This table gives density and volume per atom for 9 crystals of space group C2/m. None of these values are measured. They come from PET-OMAD-S calculations carried out in UPET 0.3.1. No calculation was needed for the mean atomic mass, since it follows from the formula.

```
crystal,mean atomic mass (u),density (g/cm³),volume per atom (Å³)
ScAlO3,24.0,3.9,10.334
ZnAl4SnO8,30.0,4.7,10.535
ZrNbN2,53.0,8.0,11.047
VPO5,23.1,3.2,12.042
Ba2TaBiO6,76.1,8.1,15.568
Ag2Pd3Sn,109.0,11.3,15.982
K2Ag4S3,67.3,5.1,21.987
NaSbS2,52.2,3.8,22.561
In4Au,131.2,9.1,23.962
```

Crystals with a larger volume per atom mostly have a higher mean atomic mass as well, though this is a tendency and not a strict rule. The trend does not hold for NaSbS2 and Ba2TaBiO6. The volume per atom is 22.561 Å³ for NaSbS2 and 15.568 Å³ for Ba2TaBiO6, while the mean atomic mass is 52.2 u and 76.1 u respectively, so the mean atomic mass of NaSbS2 is lower. The volume per atom is largest for In4Au (23.962 Å³) and smallest for ScAlO3 (10.334 Å³). If we separate out the 4 crystals that contain oxygen, their mean volume per atom comes to 12.120 Å³, against 19.108 Å³ for the rest.